# Calculated values of elastic constant C44, volume per atom, density and elastic constant C33 across crystals that contain antimony

For 14 crystals that contain antimony, we calculated the elastic constant C44, volume per atom, density and elastic constant C33 with MACE-MPA-0, using MACE, and the results are collected in the table below.

| crystal | structure | C44 (GPa) | volume per atom (Å³) | density (g/cm³) | C33 (GPa) |
|---|---|---|---|---|---|
| Al8Sb4As3P | R3m | 25 | 25.93 | 3.84 | 116.36 |
| Al2Ga3SbAs4 | R3m | 26 | 24.60 | 4.62 | 122.99 |
| Li2TaSbO6 | P4/m | 77 | 11.62 | 5.90 | 397.08 |
| LiSbSe2 | P3m1 | 7 | 29.52 | 4.03 | 32.83 |
| Au3Pd3Sb2 | R-3m | 5 | 18.72 | 12.79 | 108.51 |
| NaSbTeSe | R3m | 13 | 29.56 | 4.93 | 39.08 |
| Mg2SbBr | R-3m | 6 | 26.62 | 3.90 | 59.61 |
| In3SbP2 | P3m1 | 18 | 29.60 | 4.94 | 89.13 |
| BaAu4Sb2 | R-3m | 6 | 25.71 | 10.78 | 45.72 |
| Ga8Sb3As3P2 | P3m1 | 26 | 25.26 | 4.97 | 129.28 |
| InB5Sb4P2 | P3m1 | 36 | 18.61 | 5.34 | 190.52 |
| GaIn2SbN4 | P3m1 | 2 | 15.91 | 6.22 | 209.51 |
| Ba2GaSbO6 | P4/mmm | 87 | 13.88 | 6.73 | 147.04 |
| MnSbO3 | R3m | 28 | 13.27 | 5.62 | 165.09 |

The values of the elastic constant C33 span from 32.83 GPa, found for LiSbSe2, to 397.08 GPa, found for Li2TaSbO6. In general, the elastic constant C33 is lower where the volume per atom is larger, although the trend is not strict. The trend does not hold for In3SbP2 and LiSbSe2. Although the volume per atom of In3SbP2, 29.60 Å³, is larger than that of LiSbSe2, 29.52 Å³, its elastic constant C33 is higher, at 89.13 GPa against 32.83 GPa. For the 3 crystals that contain oxygen, the mean elastic constant C33 comes to 236.40 GPa, against 103.96 GPa for all others.